The table below gives band gap and formation energy for 15 crystals that contain lanthanum. All values were obtained from r2SCAN calculations carried out in VASP.

| crystal | structure | band gap (eV) | formation energy (eV/atom) |
|---|---|---|---|
| La2AlCu3O6 | C2/m | 2.345 | −2.36 |
| LaYAl2O6 | R32 | 5.080 | −3.66 |
| LaTiNO2 | I2_12_12_1 | 1.619 | −3.05 |
| LaCrTeO6 | P-31m | 0.000 | −2.12 |
| LaSc5Al2O12 | Cm | 4.365 | −3.65 |
| LaAlO3 | R3m | 3.921 | −3.32 |
| LaYRh2As2 | Imm2 | 0.000 | −1.25 |
| LaScCu2Te2O2 | P4mm | 0.557 | −1.94 |
| LiLaRu2O6 | Imm2 | 0.000 | −1.98 |
| ThLaIr6B4 | P6/mmm | 0.000 | −0.74 |
| La2Cd3Pt3 | Amm2 | 0.000 | −0.70 |
| La2ScFeO6 | R-3 | 1.450 | −3.32 |
| La2MgSiO6 | P4/mmm | 3.668 | −3.38 |
| La2ZnNiO6 | R-3 | 1.188 | −2.59 |
| LaAgO2 | R-3m | 3.311 | −2.43 |

- Crystals with a larger band gap tend to have a lower formation energy, although the trend is not strict.
- An example that departs from the trend is LaAgO2. Its band gap of 3.311 eV lies above the 1.450 eV of La2ScFeO6, yet its formation energy is higher: −2.43 eV/atom against −3.32 eV/atom.
- One more departure from the trend concerns La2AlCu3O6 and La2ZnNiO6, where the crystal with the larger band gap, La2AlCu3O6 at 2.345 eV against 1.188 eV, does not have the expected formation energy: its value of −2.36 eV/atom is higher than the −2.59 eV/atom found for La2ZnNiO6.
- The highest formation energy in the table belongs to La2Cd3Pt3 (−0.70 eV/atom), and the lowest to LaYAl2O6 (−3.66 eV/atom).
- The 12 crystals that contain oxygen have a mean formation energy of −2.82 eV/atom, the others one of −0.90 eV/atom.